**Ionisation energy, band gap, electron affinity and surface energy in films that contain lead**

The values in the following table are the ionisation energy, band gap, electron affinity and surface energy of 17 films that contain lead. I obtained them from PBEsol calculations carried out in VASP.

| crystal | crystal structure | film | ionisation energy (eV) | band gap (eV) | electron affinity (eV) | surface energy (J/m²) |
|---|---|---|---|---|---|---|
| WPbS4(001) | I4_1/a | 15.5 Å | 6.045 | 0.79 | 5.3 | 0.1 |
| CdPbSeS(11-20) | R3m | 4.0 Å | 5.149 | 1.70 | 3.4 | 0.2 |
| PbS(001) | rock salt | 12.0 Å | 4.417 | 1.11 | 3.3 | 0.2 |
| Pb3TeSeS(100) | I4mm | 8.7 Å | 4.647 | 0.69 | 4.0 | 0.2 |
| Sn2Pb3Te4Se(100) | I4mm | 4.5 Å | 4.610 | 0.94 | 3.7 | 0.3 |
| PbHBrO(100) | Pnma | 7.3 Å | 6.500 | 2.84 | 3.7 | 0.3 |
| SnPbSe2(11-20) | R-3m | 8.5 Å | 4.578 | 0.78 | 3.8 | 0.3 |
| CdPb3S4(11-20) | R-3m | 8.2 Å | 4.847 | 1.46 | 3.4 | 0.3 |
| Pb2TeSe(11-20) | R-3m | 8.9 Å | 4.761 | 0.90 | 3.9 | 0.3 |
| SnPb3Te2Se2(100) | C2/m | 14.4 Å | 3.976 | 0.31 | 3.7 | 0.4 |
| Pb3Te2Se(10-10) | P-3m1 | 7.7 Å | 4.697 | 0.55 | 4.1 | 0.4 |
| SnPbSeS(11-20) | R3m | 6.3 Å | 4.285 | 0.30 | 4.0 | 0.5 |
| BaPbO3(100) | I4/mcm | 12.0 Å | 6.016 | 0.21 | 5.8 | 0.8 |
| PbO2(100) | rutile | 12.5 Å | 7.674 | 0.28 | 7.4 | 0.8 |
| YAuPb(110) | half-Heusler | 4.8 Å | 3.870 | 0.38 | 3.5 | 1.1 |
| MgPbO3(11-20) | R3c | 8.1 Å | 6.888 | 0.86 | 6.0 | 1.2 |
| HfPbO3(001) | Pnma | 11.6 Å | 5.385 | 2.08 | 3.3 | 1.2 |

A larger electron affinity mostly goes with a smaller band gap in this table. The band gap of MgPbO3(11-20) is larger than that of SnPb3Te2Se2(100) (0.86 eV against 0.31 eV), even though MgPbO3(11-20) has the larger electron affinity (6.0 eV against 3.7 eV). A mean electron affinity of 5.2 eV for the 5 crystals that contain oxygen stands against a mean of 3.8 eV for all others.